**Volume per atom and density of crystals of space group P-3m1**

For 9 crystals of space group P-3m1, volume per atom and density were calculated with MACE-MPA-0, using MACE. The results are tabulated below. The mean atomic mass column comes from the chemical formula, not from the calculations.

```
crystal     volume per atom (Å³)  mean atomic mass (u)  density (g/cm³)
CrMoN2                     9.215                 43.99              7.9
YAl2N3                    10.534                 30.82              4.9
CoRu                      12.621                 80.00             10.5
Li2ScRhO4                 12.639                 28.22              3.7
Ba3Ta2NiO9                14.084                 65.10              7.7
PtIr                      15.110                193.65             21.3
Si5Ge                     20.991                 35.51              2.8
CuAu2Sn3                  22.331                135.60             10.1
GeSn2Te3                  30.721                115.47              6.2
```

The table shows a tendency for mean atomic mass to follow density. Crystals with a higher density mostly have a higher mean atomic mass. An exception: CrMoN2 has a higher density than GeSn2Te3 (7.9 g/cm³, 6.2 g/cm³), while its mean atomic mass of 43.99 u is lower than the 115.47 u of GeSn2Te3.

The volume per atom of GeSn2Te3 is 30.721 Å³, compared with 9.215 Å³ for CrMoN2. This is why GeSn2Te3 ends up less dense although its atoms are heavier. Density is mean atomic mass over volume per atom. PtIr has the highest density, 21.3 g/cm³. Si5Ge has the lowest, 2.8 g/cm³.